Listed below are 10 films that contain germanium with their minimum direct gap and electron affinity, all calculated with PBEsol using GPAW 26.7.0.

| crystal | crystal structure | film | minimum direct gap (eV) | electron affinity (eV) |
|---|---|---|---|---|
| Ge2SiN4(010) | P2_1/m | 4.6 Å | 0.570 | 5.5 |
| SiGe2C(11-20) | P3m1 | 3.5 Å | 0.471 | 4.4 |
| SiGe5C2(11-20) | P3m1 | 3.6 Å | 0.463 | 4.2 |
| Ge3Sn2C(11-20) | P3m1 | 3.9 Å | 0.542 | 4.2 |
| GeSnPbC(11-20) | P3m1 | 4.0 Å | 0.488 | 4.0 |
| Ge3Sn2Te3Se2(010) | Cm | 4.2 Å | 0.575 | 3.9 |
| Ge2SnS3(11-20) | P3m1 | 7.7 Å | 0.932 | 3.9 |
| GePbSeS(110) | Pmn2_1 | 7.6 Å | 0.942 | 3.7 |
| Si2Ge(11-20) | P-3m1 | 7.8 Å, H-capped | 1.100 | 3.5 |
| SiGe3(100) | P-4m2 | 9.9 Å, H-capped | 0.918 | 3.5 |

A larger electron affinity mostly goes with a smaller minimum direct gap in this table. Compared with SiGe5C2(11-20), Ge2SiN4(010) goes against the tendency. Its electron affinity is larger (5.5 eV against 4.2 eV), but its minimum direct gap is larger (0.570 eV against 0.463 eV). The mean minimum direct gap is 0.491 eV for the 4 crystals that contain carbon and 0.840 eV for the others. The largest minimum direct gap in the table belongs to Si2Ge(11-20), at 1.100 eV, and the smallest to SiGe5C2(11-20), at 0.463 eV.